Calculations with PET-OMAD-S+D3(BJ) in UPET 0.3.1 gave the mean nearest-neighbour distance and surface energy shown here for 7 films with (11-20) faces that contain sulfur.

| crystal | crystal structure | film | mean nearest-neighbour distance (Å) | surface energy (J/m²) |
|---|---|---|---|---|
| Al2CS(11-20) | R3m | 10.4 Å | 2.00 | 1.57 |
| ZnS(11-20) | wurtzite | 3.8 Å | 2.24 | 0.66 |
| Zn2SeS(11-20) | P3m1 | 3.9 Å | 2.28 | 0.59 |
| GaCuTeS(11-20) | R3m | 4.0 Å | 2.29 | 0.53 |
| In2S3(11-20) | R-3 | 12.9 Å | 2.48 | 0.68 |
| Hg3TeS2(11-20) | P3m1 | 8.5 Å | 2.52 | 0.35 |
| Hg5Te2Se2S(11-20) | R3m | 4.4 Å | 2.59 | 0.33 |

The surface energy is highest for Al2CS(11-20) (1.57 J/m²) and lowest for Hg5Te2Se2S(11-20) (0.33 J/m²). Crystals with a larger mean nearest-neighbour distance tend to have a lower surface energy. The tendency does not hold in every case. Compare In2S3(11-20) and Zn2SeS(11-20): the former has the larger mean nearest-neighbour distance (2.48 Å against 2.28 Å), but its surface energy is higher (0.68 J/m² against 0.59 J/m²). Mean surface energy: 0.40 J/m² for the 3 crystals that contain tellurium, 0.88 J/m² for the rest.